Survey of volume per atom, longitudinal speed of sound and transverse speed of sound across crystals that contain tungsten

The volume per atom, longitudinal speed of sound and transverse speed of sound tabulated here were calculated for 13 crystals that contain tungsten. The calculations used SevenNet-0 and were run in SevenNet.

```
crystal            volume per atom (Å³)  longitudinal speed of sound (km/s)  transverse speed of sound (km/s)
MgWO4 (Cmcm)                       14.0                                4.13                             2.469
Zn3W (Cu3Au type)                  14.5                                4.16                             1.812
Ta5RuW4 (P4/mmm)                   16.9                                4.24                             1.558
TaNbW2 (Heusler)                   17.1                                4.33                             1.381
Hf3WO8 (P1)                        11.7                                4.93                             2.573
Ti3Al8W (Amm2)                     15.8                                5.11                             1.745
Hf2TaWC4 (C2/m)                    11.6                                5.63                             2.820
TaW2N3 (P-6m2)                     10.6                                5.65                             2.462
BeWO4 (F-43m)                      20.7                                5.67                             2.714
TiWSi2 (Pmc2_1)                    14.5                                5.69                             2.512
TaWMoN3 (R3)                       10.7                                5.82                             2.681
NbW2CN2 (Cm)                       10.7                                6.15                             3.036
VWN2 (P-3m1)                        9.5                                6.96                             3.447
```

In terms of longitudinal speed of sound, VWN2 (6.96 km/s) and MgWO4 (4.13 km/s) mark the two ends of the range. Crystals with a higher longitudinal speed of sound tend, on the whole, to have a higher transverse speed of sound as well. TaNbW2 and MgWO4 illustrate an exception: the longitudinal speed of sound of TaNbW2 (4.33 km/s) is higher than that of MgWO4 (4.13 km/s), but the transverse speed of sound of TaNbW2 (1.381 km/s) is lower than that of MgWO4 (2.469 km/s). Averaged over the 4 crystals that contain nitrogen, the longitudinal speed of sound is 6.15 km/s. For the remaining crystals the average is 4.88 km/s.